### Calculated maximum zone-centre phonon frequency without LO shift and density of crystals of space group Pmm2

Each row gives the calculated maximum zone-centre phonon frequency without LO shift and density of one of 11 crystals of space group Pmm2 (MACE-MPA-0+D3(BJ), MACE 0.3.16).

```json
[
  {"crystal": "Ti2BrN2Cl", "max. phonon at Γ, no LO shift (cm⁻¹)": 588, "density (g/cm³)": 3.816},
  {"crystal": "WMo3S8", "max. phonon at Γ, no LO shift (cm⁻¹)": 484, "density (g/cm³)": 5.641},
  {"crystal": "ZrTiPb2O6", "max. phonon at Γ, no LO shift (cm⁻¹)": 702, "density (g/cm³)": 7.690},
  {"crystal": "ScPb2BiO6", "max. phonon at Γ, no LO shift (cm⁻¹)": 616, "density (g/cm³)": 8.530},
  {"crystal": "W3MoTe8", "max. phonon at Γ, no LO shift (cm⁻¹)": 250, "density (g/cm³)": 9.344},
  {"crystal": "Ca2ScNbO6", "max. phonon at Γ, no LO shift (cm⁻¹)": 786, "density (g/cm³)": 3.860},
  {"crystal": "ZrHfTi2S8", "max. phonon at Γ, no LO shift (cm⁻¹)": 368, "density (g/cm³)": 4.022},
  {"crystal": "ScNbPb2O6", "max. phonon at Γ, no LO shift (cm⁻¹)": 709, "density (g/cm³)": 7.651},
  {"crystal": "BaTiSO2", "max. phonon at Γ, no LO shift (cm⁻¹)": 705, "density (g/cm³)": 4.720},
  {"crystal": "BaZr2PbO6", "max. phonon at Γ, no LO shift (cm⁻¹)": 712, "density (g/cm³)": 6.863},
  {"crystal": "BaSrTi2O6", "max. phonon at Γ, no LO shift (cm⁻¹)": 770, "density (g/cm³)": 5.525}
]
```

Of all entries, W3MoTe8 has the highest density, at 9.344 g/cm³, while Ti2BrN2Cl has the lowest, at 3.816 g/cm³. These data show no clear trend of density with maximum zone-centre phonon frequency without LO shift.